## Computed mean nearest-neighbour distance, electron affinity and surface energy of films with (110) faces

For 15 films with (110) faces, the table gives the mean nearest-neighbour distance, electron affinity and surface energy. These values come from calculations with PBEsol, carried out in VASP.

| crystal | crystal structure | film | mean nearest-neighbour distance (Å) | electron affinity (eV) | surface energy (J/m²) |
|---|---|---|---|---|---|
| BSb(110) | zinc blende | 9.2 Å | 2.2336 | 4.66 | 1.415 |
| AgGaS2(110) | I-42d | 4.0 Å | 2.2639 | 3.85 | 0.369 |
| CsCl(110) | CsCl type | 5.8 Å | 3.4272 | 1.03 | 0.161 |
| RbBr(110) | rock salt | 9.7 Å | 3.3268 | 1.69 | 0.208 |
| In2Si2O7(110) | C2/m | 15.6 Å | 1.7256 | 4.96 | 0.921 |
| LiI(110) | rock salt | 10.5 Å | 2.8335 | 2.10 | 0.242 |
| TiO2(110) | C2/m | 7.1 Å | 1.8192 | 4.54 | 0.649 |
| SiO2(110) | I-42d | 5.3 Å | 1.6317 | 3.38 | 1.227 |
| Sc4InN5(110) | I4/mmm | 4.5 Å | 2.1381 | 2.66 | 1.195 |
| ZnO(110) | zinc blende | 8.1 Å | 1.9199 | 4.79 | 1.046 |
| SnSe(110) | rock salt | 4.2 Å | 2.7457 | 3.66 | 0.241 |
| Sc2GaInN4(110) | P4/mmm | 11.2 Å | 2.1497 | 3.99 | 1.003 |
| CsI(110) | rock salt | 8.1 Å | 3.7646 | 1.68 | 0.159 |
| InAs(110) | zinc blende | 10.9 Å | 2.6243 | 4.24 | 0.549 |
| ZnSe(110) | zinc blende | 8.0 Å | 2.3940 | 3.80 | 0.405 |

No crystal in the table exceeds BSb(110) in surface energy, which reaches 1.415 J/m² there, and none falls below CsI(110), at 0.159 J/m². The surface energy and the mean nearest-neighbour distance tend to run against each other. Where the surface energy is higher, the mean nearest-neighbour distance is mostly smaller. BSb(110) does not fit this tendency: its surface energy is higher than that of In2Si2O7(110) (1.415 J/m² against 0.921 J/m²), yet its mean nearest-neighbour distance is larger (2.2336 Å against 1.7256 Å). Among the crystals, 4 contain oxygen. Their mean surface energy is 0.961 J/m², whereas that of the others is 0.541 J/m².